# Volume per atom and density across a set of crystals that contain aluminium

The workflow computed volume per atom and density for 7 crystals that contain aluminium. It used PET-MAD-S 1.6 as the method and UPET as the program. The results are collected in the following table. The column for mean atomic mass does not come from the calculations. It is derived from the formula of each crystal.

| crystal | volume per atom (Å³) | mean atomic mass (u) | density (g/cm³) |
|---|---|---|---|
| AlGaInSb3 (Imm2) | 31.068 | 96 | 5.138 |
| BaAlGe (P-6m2) | 28.316 | 79 | 4.632 |
| Al5Ga3As8 (P1) | 22.883 | 59 | 4.279 |
| Al4AsP3 (Amm2) | 21.100 | 34 | 2.713 |
| AlGa2BP4 (Pm) | 18.013 | 38 | 3.470 |
| Al8Si2GeC3 (Cm) | 15.870 | 27 | 2.845 |
| NaAlO2 (Fd-3m) | 15.690 | 20 | 2.169 |

As a rule, the mean atomic mass is higher in crystals whose volume per atom is larger. Compare Al4AsP3 with AlGa2BP4. The volume per atom is 21.100 Å³ for Al4AsP3 and 18.013 Å³ for AlGa2BP4, so it is larger for Al4AsP3. The mean atomic mass is 34 u for Al4AsP3 and 38 u for AlGa2BP4, which is lower for Al4AsP3. The largest volume per atom in the table is that of AlGaInSb3, 31.068 Å³. The smallest is that of NaAlO2, 15.690 Å³.